I calculated the minimum direct gap and energy above the bulk of 10 single layers with rev-vdW-DF2 in Quantum ESPRESSO 7.5, and the results are in the table below.

\begin{tabular}{lrr}
\hline
crystal & minimum direct gap (eV) & energy above the bulk (J/m²) \\
\hline
SnPbNF & 0.866 & 0.6 \\
SnPbTe2 & 0.916 & 0.4 \\
GePbPBr & 1.003 & 0.3 \\
BaSnPCl & 1.238 & 0.3 \\
NiO2 & 1.546 & 0.3 \\
In2IBr & 1.971 & 0.3 \\
CaSnI2F2 & 2.353 & 0.3 \\
InBr & 2.573 & 0.3 \\
LiSbO2 & 2.745 & 0.2 \\
SnPHO3 & 4.139 & 0.3 \\
\hline
\end{tabular}

The minimum direct gap ranges from 0.866 eV for SnPbNF to 4.139 eV for SnPHO3. As a rule, a larger minimum direct gap goes with a lower energy above the bulk in this table, with some exceptions. Compare SnPHO3 and LiSbO2: the minimum direct gap is larger for SnPHO3 (4.139 eV, against 2.745 eV), but the energy above the bulk is higher (0.3 J/m², against 0.2 J/m²).